For 14 crystals of space group R-3, we calculated the net spin moments per atom with PBE, running FLEUR MaX-R8.1. Here is what came out. We did not calculate the mean atomic mass. It is simply worked out from the formula.

<table>
<tr><th>crystal</th><th>net moment per atom (μB)</th><th>mean atomic mass (u)</th></tr>
<tr><td>MnCoO3</td><td>0.00</td><td>32.4</td></tr>
<tr><td>Na2LiOs2O6</td><td>0.07</td><td>48.1</td></tr>
<tr><td>K2LiOs2O6</td><td>0.09</td><td>51.1</td></tr>
<tr><td>FeCu5Sn6</td><td>0.14</td><td>90.5</td></tr>
<tr><td>La2MgMoO6</td><td>0.20</td><td>49.4</td></tr>
<tr><td>MnNiO3</td><td>0.20</td><td>32.3</td></tr>
<tr><td>AlFeBi2O6</td><td>0.50</td><td>59.7</td></tr>
<tr><td>Ni6Pd</td><td>0.62</td><td>65.5</td></tr>
<tr><td>La2CrFeO6</td><td>0.76</td><td>48.2</td></tr>
<tr><td>TiFeO3</td><td>0.80</td><td>30.3</td></tr>
<tr><td>Sm2TiAlO6</td><td>1.10</td><td>47.2</td></tr>
<tr><td>Cr2S3</td><td>1.20</td><td>40.0</td></tr>
<tr><td>Cr2Se3</td><td>1.20</td><td>68.2</td></tr>
<tr><td>Cr2Te3</td><td>1.21</td><td>97.4</td></tr>
</table>

We see no clear relation between the net spin moment per atom and the mean atomic mass in this table. Compare Cr2S3 and Cr2Te3. Their net spin moment per atom values, 1.20 μB and 1.21 μB, are nearly equal, whereas their mean atomic mass values, 40.0 u and 97.4 u, are clearly apart.